Using HSE06 in the unnamed code, we calculated the band gaps of 19 crystals that contain oxygen, and the results are listed below. Before these calculations, the crystal structures were relaxed with r2SCAN. The mean atomic mass is not a calculated result. It follows directly from the formula.

| crystal | band gap (eV) | mean atomic mass (u) |
|---|---|---|
| Y3AlO6 (R3) | 6.2 | 39 |
| Lu2O3 (C2/m) | 5.5 | 80 |
| Zr3HfO8 (I4/mmm) | 5.0 | 48 |
| SrMg2O3 (Immm) | 5.0 | 31 |
| SeO2 (P2_12_12_1) | 4.7 | 37 |
| YTa3O9 (Pnma) | 4.3 | 60 |
| BaCaO4 (Cmmm) | 4.3 | 40 |
| SrCa2O3 (Immm) | 4.2 | 36 |
| TiO2 (Pbca) | 3.9 | 27 |
| HfGe3O8 (Immm) | 3.6 | 44 |
| SnO2 (Pbcn) | 3.1 | 50 |
| ScAl2Ag3O6 (C2/m) | 2.9 | 43 |
| TaNbAs2O10 (Pm) | 1.6 | 42 |
| Ti2AlO5 (Cmcm) | 0.0 | 25 |
| Ti4O (Pm-3m) | 0.0 | 41 |
| ZrO (P-62m) | 0.0 | 54 |
| BaHfV2O7 (Imma) | 0.0 | 48 |
| SrRuO3 (I4/mcm) | 0.0 | 47 |
| Sr3ZrRuO7 (I4mm) | 0.0 | 47 |

For these crystals, mean atomic mass and band gap do not follow each other in any clear way.